Point defects in crystals that contain rhodium: substitution energy and distance to the site's neighbours

This table gives substitution energy and distance to the site's neighbours for 9 point defects in crystals that contain rhodium. They were computed in SevenNet at the SevenNet-l3i5 level.

| crystal | crystal structure | defect | substitution energy (eV) | mean distance to neighbours (Å) |
|---|---|---|---|---|
| Li4RhH4 | I4/m | O-doped, cell of 36 atoms | -2.6 | 1.864 |
| RhO2 | P4_2/mnm | N-doped, cell of 24 atoms | 3.2 | 1.944 |
| LaRh3B | Pm-3m | N-doped, cell of 40 atoms | 1.3 | 2.108 |
| Al4CuRh | I422 | Mn-doped, cell of 24 atoms | 0.2 | 2.526 |
| VRh | P4/mmm | Mn-doped, cell of 32 atoms | -0.1 | 2.668 |
| ThRh2Si2 | I4/mmm | Bi-doped, cell of 25 atoms | 2.3 | 2.759 |
| Pt2Rh | CdI2 type | Pd-doped, +1.5% biaxial strain in the (0001) plane, cell of 27 atoms | 0.0 | 2.797 |
| Ti2Rh | I4/mmm | V-doped, cell of 27 atoms | 0.5 | 2.887 |
| BaRh2 | cubic Laves | Rb-doped, cell of 24 atoms | 1.9 | 3.376 |

At 3.2 eV, the substitution energy of N-doped RhO2 is the highest in the table. The lowest is that of O-doped Li4RhH4, at -2.6 eV. Sorting the crystals by substitution energy reveals no clear pattern in the distance to the site's neighbours. Each defect is neutral, and its energy assumes that atoms are exchanged with the pure elements.